Let's start with the table. It has 11 films with (11-20) faces, and the surface energy and mean nearest-neighbour distance for each come from calculations with SevenNet-l3i5 in SevenNet 0.13.0.

| crystal | crystal structure | film | surface energy (J/m²) | mean nearest-neighbour distance (Å) |
|---|---|---|---|---|
| NiS(11-20) | NiAs type | 6.8 Å | -0.154 | 2.22 |
| KYF4(11-20) | R-3m | 4.0 Å | 0.284 | 2.24 |
| Bi4Te3(11-20) | R-3m | 6.7 Å | 0.291 | 2.99 |
| BaSrNF(11-20) | R3m | 3.8 Å | 0.401 | 2.43 |
| NaCrSe2(11-20) | R-3m | 7.4 Å | 0.566 | 2.57 |
| NaCrS2(11-20) | R-3m | 5.3 Å | 0.670 | 2.43 |
| InAlN2(11-20) | P3m1 | 8.3 Å | 1.200 | 1.93 |
| TaNbC2(11-20) | P-6m2 | 9.1 Å | 2.178 | 2.18 |
| CoRh(11-20) | WC type | 3.9 Å | 2.200 | 2.44 |
| CrNi3(11-20) | P-6m2 | 3.7 Å | 2.441 | 2.36 |
| RuMo(11-20) | WC type | 6.9 Å | 2.642 | 2.60 |

So here the mean nearest-neighbour distance doesn't follow the surface energy in any obvious way. For surface energy, the two ends are RuMo(11-20) at 2.642 J/m² and NiS(11-20) at -0.154 J/m².